In the following table, 13 films that contain niobium are compared by their work function and density of states near the Fermi level. These values come from calculations with PBEsol in GPAW.

```json
[
  {"crystal": "Nb7Ag2(111)", "crystal structure": "–", "film": "8 Å, Ag at the surface", "work function (eV)": 4.223, "DOS within 0.2 eV of the Fermi level (states/eV per atom)": 1.000},
  {"crystal": "ZrNb3C2(100)", "crystal structure": "–", "film": "11 Å, Zr at the surface", "work function (eV)": 3.298, "DOS within 0.2 eV of the Fermi level (states/eV per atom)": 0.825},
  {"crystal": "Nb2AsP(100)", "crystal structure": "Imm2", "film": "6.7 Å", "work function (eV)": 4.647, "DOS within 0.2 eV of the Fermi level (states/eV per atom)": 0.662},
  {"crystal": "NbMnAs2(11-20)", "crystal structure": "P-3m1", "film": "3.4 Å", "work function (eV)": 4.994, "DOS within 0.2 eV of the Fermi level (states/eV per atom)": 0.532},
  {"crystal": "Ta2NbC3(110)", "crystal structure": "I4/mmm", "film": "8.9 Å", "work function (eV)": 3.637, "DOS within 0.2 eV of the Fermi level (states/eV per atom)": 0.360},
  {"crystal": "NbS2(100)", "crystal structure": "rutile", "film": "12.0 Å", "work function (eV)": 5.505, "DOS within 0.2 eV of the Fermi level (states/eV per atom)": 0.729},
  {"crystal": "Nb4V2C3(10-10)", "crystal structure": "–", "film": "8 Å, V at the surface", "work function (eV)": 3.469, "DOS within 0.2 eV of the Fermi level (states/eV per atom)": 0.820},
  {"crystal": "Ti2Ta2Nb2C3(001)", "crystal structure": "C2/m", "film": "7.2 Å", "work function (eV)": 4.587, "DOS within 0.2 eV of the Fermi level (states/eV per atom)": 0.836},
  {"crystal": "TaNbWSi6(001)", "crystal structure": "–", "film": "13 Å, W at the surface", "work function (eV)": 4.561, "DOS within 0.2 eV of the Fermi level (states/eV per atom)": 0.467},
  {"crystal": "YNbPd(110)", "crystal structure": "–", "film": "9 Å, Pd at the surface", "work function (eV)": 3.361, "DOS within 0.2 eV of the Fermi level (states/eV per atom)": 1.077},
  {"crystal": "Ta2NbP3(10-10)", "crystal structure": "P-62m", "film": "14.8 Å", "work function (eV)": 4.261, "DOS within 0.2 eV of the Fermi level (states/eV per atom)": 0.371},
  {"crystal": "ScNbC2(11-20)", "crystal structure": "R-3m", "film": "9.5 Å", "work function (eV)": 3.520, "DOS within 0.2 eV of the Fermi level (states/eV per atom)": 0.298},
  {"crystal": "NbCo6Ge6(10-11)", "crystal structure": "P6/mmm", "film": "7.5 Å", "work function (eV)": 4.905, "DOS within 0.2 eV of the Fermi level (states/eV per atom)": 0.786}
]
```

Comparing the density of states near the Fermi level with the work function does not show a clear pattern in this table. With 0.825 states/eV per atom and 0.836 states/eV per atom, ZrNb3C2(100) and Ti2Ta2Nb2C3(001) are very close in density of states near the Fermi level. Their work function, however, is 3.298 eV for ZrNb3C2(100) and 4.587 eV for Ti2Ta2Nb2C3(001). The 4 crystals that contain tantalum have a mean density of states near the Fermi level of 0.508 states/eV per atom, while the others have a mean density of states near the Fermi level of 0.748 states/eV per atom.